The table lists the mean nearest-neighbour distance and surface energy of 11 films that contain titanium, which we calculate with PET-MAD-S 1.6 in UPET 0.3.1.

```
crystal        crystal structure    film  mean nearest-neighbour distance (Å)  surface energy (J/m²)
TiAl(101)                 P4/mmm   9.2 Å                                 2.80                  1.868
Ti4Al5Ag(110)             P4/mmm   8.0 Å                                 2.77                  1.718
TiAlRu2(110)             Heusler   6.4 Å                                 2.55                  2.776
ZrTiSi2(100)              P2_1/m  15.4 Å                                 2.54                  1.891
Ti2SeS(100)                 Imm2   9.9 Å                                 2.49                  1.397
TiSi2(001)                  Cmcm   8.8 Å                                 2.47                  1.875
Ti3S4(0001)               P6_3/m   5.0 Å                                 2.34                  0.977
TiNb4N5(110)              I4/mmm   8.8 Å                                 2.13                  1.100
ZrTi4N5(100)                C2/m   8.8 Å                                 2.02                  2.793
Ti5C2N3(100)                C2/m   6.7 Å                                 2.01                  2.159
TiO2(101)                 rutile  10.0 Å                                 1.84                  1.188
```

- Across the table, the mean nearest-neighbour distance does not follow the surface energy in any clear way.
- The mean nearest-neighbour distance separates TiAlRu2(110) (2.55 Å) clearly from ZrTi4N5(100) (2.02 Å), even though their values of surface energy are nearly equal at 2.776 J/m² and 2.793 J/m².
- The largest mean nearest-neighbour distance belongs to TiAl(101), with 2.80 Å. At the other end, the mean nearest-neighbour distance of TiO2(101) is smallest, with 1.84 Å.